**Computed substitution energy and change in volume per atom across point defects in crystals that contain hafnium**

Below are 13 point defects in crystals that contain hafnium with their substitution energy and change in volume per atom. All values were calculated in UPET 0.3.1 at the PET-OMat-S+D3(BJ) level.

```
crystal     crystal structure                      defect  substitution energy (eV)  change in volume (%)
ZrHf3O8                 I-42m  Ta-doped, cell of 48 atoms                      2.43                  -0.5
ZrHf2Se4S2               P3m1  As-doped, cell of 36 atoms                      2.11                  -0.4
HfTiS4                  P-3m1  Nb-doped, cell of 24 atoms                      0.96                  -0.1
Sr2ZrHfO6                I4/m  La-doped, cell of 30 atoms                     -0.08                  -0.1
Hf2Se3S                    Pm  Sb-doped, cell of 24 atoms                      2.63                   0.3
ZrHf2Se3S3               P3m1  Br-doped, cell of 36 atoms                      0.21                   0.4
HfSn3Se6S2               P3m1   I-doped, cell of 36 atoms                      0.04                   1.1
HfSe2               CdI2 type  Lu-doped, cell of 27 atoms                     -0.31                   1.1
HfTiO4                  I-4m2  In-doped, cell of 30 atoms                      7.57                   1.1
HfSn4Se3S7                 Cm  Te-doped, cell of 30 atoms                      0.56                   1.4
HfO2                 P4_2/nmc  Er-doped, cell of 24 atoms                      2.02                   1.9
ZrHfGe2O8                 I-4  Sb-doped, cell of 24 atoms                      2.44                   3.4
HfSnSe3S                 P3m1  Te-doped, cell of 24 atoms                      0.77                   3.5
```

In-doped HfTiO4 has the highest substitution energy, at 7.57 eV. Lu-doped HfSe2 has the lowest, at -0.31 eV. No clear trend links the substitution energy to the change in volume per atom here. For the 5 entries that contain oxygen, the mean substitution energy comes to 2.88 eV, against 0.87 eV for the others.

All defects here are neutral, and their energies are for exchange of atoms with the pure elements.